Outward shift of the neighbours, maximum shift of a host atom, maximum gap near the Fermi level and defect formation energy for a set of zinc vacancies in crystals that contain sulfur

Listed here are 9 zinc vacancies in crystals that contain sulfur together with their outward shift of the neighbours, maximum shift of a host atom, maximum gap near the Fermi level and defect formation energy. The calculations used PBEsol as implemented in GPAW 26.7.0.

| crystal | crystal structure | defect | mean outward shift of neighbours (Å) | max. shift of a host atom (Å) | max. gap near the Fermi level (eV) | defect formation energy (eV) |
|---|---|---|---|---|---|---|
| MgZn2BeS4 | R3m | Zn vacancy (site 1 of 2), cell of 31 atoms | −0.086 | 0.18 | 2.66 | 4.1 |
| Zn3BeSeS3 | P3m1 | Zn vacancy (site 2 of 3), cell of 31 atoms | −0.102 | 0.13 | 2.32 | 3.5 |
| ZnS | P6_3mc | Zn vacancy (site 3 of 3), cell of 35 atoms | −0.085 | 0.10 | 1.87 | 4.1 |
| Zn6SeS5 | P3m1 | Zn vacancy (site 1 of 6), cell of 35 atoms | −0.068 | 0.11 | 1.71 | 4.1 |
| Zn3SeS2 | P3m1 | Zn vacancy (site 2 of 6), cell of 35 atoms | −0.046 | 0.12 | 1.59 | 3.6 |
| Zn5CdS6 | P3m1 | Zn vacancy (site 1 of 5), cell of 35 atoms | −0.055 | 0.10 | 1.50 | 4.1 |
| Zn2SeS | Cm | Zn vacancy (site 2 of 6), cell of 23 atoms | −0.167 | 0.21 | 1.46 | 3.1 |
| Zn6TeSeS4 | P3m1 | Zn vacancy (site 3 of 6), cell of 35 atoms | −0.169 | 0.19 | 0.92 | 2.9 |
| Zn2HgSeS2 | P3m1 | Zn vacancy (site 1 of 4), cell of 35 atoms | −0.148 | 0.63 | 0.30 | 3.0 |

On the whole, maximum shift of a host atom runs against outward shift of the neighbours: where the outward shift of the neighbours is larger, the maximum shift of a host atom tends to be smaller. Compare the Zn vacancy in Zn3SeS2 with the Zn vacancy in ZnS. The Zn vacancy in Zn3SeS2 has the larger outward shift of the neighbours, −0.046 Å against −0.085 Å, and still its maximum shift of a host atom of 0.12 Å is larger than the 0.10 Å of the Zn vacancy in ZnS.

The energies assume neutral defects and atoms exchanged with the pure elements.